C-axis Drude plasma energy and formation energy for a set of crystals that contain titanium

The entries in the table are the c-axis Drude plasma energy and formation energy of 9 crystals that contain titanium, computed with r2SCAN in VASP 6.6.1. The column with the mean atomic mass is taken from the formula of each crystal rather than computed.

```
crystal            c-axis Drude plasma energy (eV)  mean atomic mass (u)  formation energy (eV/atom)
TiAl3 (P4/mmm)                                5.42                  32.2                     -0.1829
TiCuPtW (P4mm)                                2.72                 122.6                     -0.1744
TiAl2Ru3 (P4/mmm)                             5.71                  67.5                     -0.7958
Ti2AlRu3 (P4/mmm)                             4.78                  71.0                     -0.8518
TiTaNbN3 (I4mm)                               7.07                  60.6                     -1.3901
TiWC2 (P-4m2)                                 3.93                  63.9                     -0.0751
Ti2N (rutile)                                 5.16                  36.6                     -1.4828
TiAlRu2 (P4/mmm)                              4.53                  69.2                     -0.8326
Ti2AlCu (P3m1)                                1.50                  46.6                     -0.0930
```

Of the crystals listed, TiTaNbN3 has the highest c-axis Drude plasma energy, 7.07 eV, and Ti2AlCu the lowest, 1.50 eV. There is a general tendency in the table for the c-axis Drude plasma energy to be lower when the formation energy is higher. TiAl3 and Ti2AlRu3 go against this trend. TiAl3 has the higher formation energy of the two (-0.1829 eV/atom against -0.8518 eV/atom), yet its c-axis Drude plasma energy, 5.42 eV, is higher than that of Ti2AlRu3, 4.78 eV.